Listed here are 13 crystals of space group P-4m2 with their minimum direct gaps. The values were calculated with B3LYP, using VASP 6.6.1. The geometries were taken from an earlier relaxation with PBEsol. The mean atomic mass requires no calculation beyond the formula itself.

```
crystal	minimum direct gap (eV)	mean atomic mass (u)
TiSiC2	2.0	24.99
In2SbP	0.7	95.59
AlBAs2	1.9	46.91
Al2AsP	2.8	39.96
LiIn3Sb2Te2	1.3	106.27
Zn2SeS	3.2	60.45
In2AsP	1.2	83.88
NaIn3Sb2Te2	1.1	108.27
SiSnC2	3.4	42.70
InBN2	2.5	38.41
AlInAs2	1.8	72.91
Ga2AsP	2.3	61.34
Ga2SbP	1.3	73.05
```

The minimum direct gap is largest for SiSnC2 and smallest for In2SbP, the two values being 3.4 eV and 0.7 eV. There is a general tendency for the mean atomic mass to be lower in crystals with a larger minimum direct gap. Compared with TiSiC2, Zn2SeS has the larger minimum direct gap (3.2 eV against 2.0 eV) and yet the higher mean atomic mass (60.45 u against 24.99 u). Another exception concerns SiSnC2 and InBN2. Of the two, SiSnC2 has the larger minimum direct gap, 3.4 eV as opposed to 2.5 eV, whereas its mean atomic mass is higher: 42.70 u for SiSnC2 and 38.41 u for InBN2. The 4 crystals that contain antimony have a mean minimum direct gap of 1.1 eV, against 2.3 eV for the others. For Al2AsP 2.8 eV, Ga2AsP 2.3 eV, In2AsP 1.2 eV, where one element moves down its group, the minimum direct gap diminishes throughout.